For 13 crystals of three elements, the band gaps were calculated with PBE+D2 using Quantum ESPRESSO and are given below. The crystal structures were relaxed beforehand with PBE. Unlike the other columns, the mean atomic mass requires no calculation beyond the formula.

```
crystal            mean atomic mass (u)  band gap (eV)
Ni2SiGe (Pmm2)                     54.5          0.000
Pd6Si2Ge (P-6)                     85.3          0.000
Co2NiSi6 (I4/mmm)                  38.3          0.000
ZrV2H4 (I4_1/a)                    28.2          0.000
CaMnSi (P4/nmm)                    41.0          0.000
MnCo2Sb (Heusler)                  73.6          0.000
Al4Sb3As (P3m1)                    68.5          0.237
Cd6Te5Se (P31m)                   116.0          0.520
AlFeF5 (Immm)                      25.4          0.554
YAl2N3 (P-3m1)                     30.8          0.634
B3SbAs2 (Imm2)                     50.7          0.854
MgCdSe2 (P3m1)                     73.7          1.278
TiSi2O6 (C222)                     22.2          4.118
```

The mean atomic mass does not follow the band gap in any clear way here.